The table below lists the lattice parameter a, isotopically pure lattice thermal conductivity at 300 K and density of 6 crystals of space group I-4, calculated with PET-OMAD-S+D3(BJ) in UPET. The mean atomic mass column is derived from the formula of each crystal, not calculated.

```
crystal,mean atomic mass (u),a (Å),"lattice thermal conductivity at 300 K, single isotopes (W/(m K))",density (g/cm³)
HgAl2Se4,81.5,5.620,1.99,5.62
ZnAl2Se4,62.2,5.426,6.98,4.59
Zn2SiGeSb4,89.8,5.988,14.30,5.61
Zn2SiGeAs4,66.4,5.568,18.42,5.20
Zn2SiGeP4,44.4,5.340,37.61,3.95
BPO4,17.6,4.332,49.29,2.81
```

Crystals with a higher density tend to have a lower isotopically pure lattice thermal conductivity at 300 K. An exception: Zn2SiGeSb4 has a higher density than ZnAl2Se4 (5.61 g/cm³ and 4.59 g/cm³), but the isotopically pure lattice thermal conductivity at 300 K of Zn2SiGeSb4, 14.30 W/(m K), is higher than that of ZnAl2Se4, 6.98 W/(m K). Consider Zn2SiGeP4 37.61 W/(m K), Zn2SiGeAs4 18.42 W/(m K), Zn2SiGeSb4 14.30 W/(m K). Only one element is exchanged, each time for the next one down the group, and the isotopically pure lattice thermal conductivity at 300 K falls every time.